Calculations with PET-OMat-S in UPET 0.3.1 give the lattice parameter a and density shown here. The set holds 11 crystals with the cubic perovskite structure. One column is different. The mean atomic mass comes from the formula, not from the calculations.

| crystal | mean atomic mass (u) | a (Å) | density (g/cm³) |
|---|---|---|---|
| VAlO3 | 25.2 | 3.641 | 4.33 |
| SrCuH3 | 30.8 | 3.763 | 4.81 |
| KVH3 | 18.6 | 3.923 | 2.56 |
| VPbO3 | 61.2 | 3.941 | 8.30 |
| LiNbO3 | 29.6 | 3.988 | 3.87 |
| ScBiO3 | 60.4 | 4.073 | 7.42 |
| SrHfO3 | 62.8 | 4.138 | 7.36 |
| BaSnO3 | 60.8 | 4.189 | 6.87 |
| KCdF3 | 41.7 | 4.469 | 3.88 |
| CsHgF3 | 78.1 | 4.673 | 6.35 |
| CsCdBr3 | 97.0 | 5.621 | 4.53 |

As a rule, a higher mean atomic mass goes with a larger lattice parameter a. Some crystals may not follow it. Take VPbO3 and KCdF3. VPbO3 has the higher mean atomic mass, 61.2 u against 41.7 u. But its lattice parameter a is smaller, 3.941 Å against 4.469 Å. Lattice parameter a spans from 3.641 Å for VAlO3 to 5.621 Å for CsCdBr3. So CsCdBr3 has the largest lattice parameter a and VAlO3 the smallest lattice parameter a.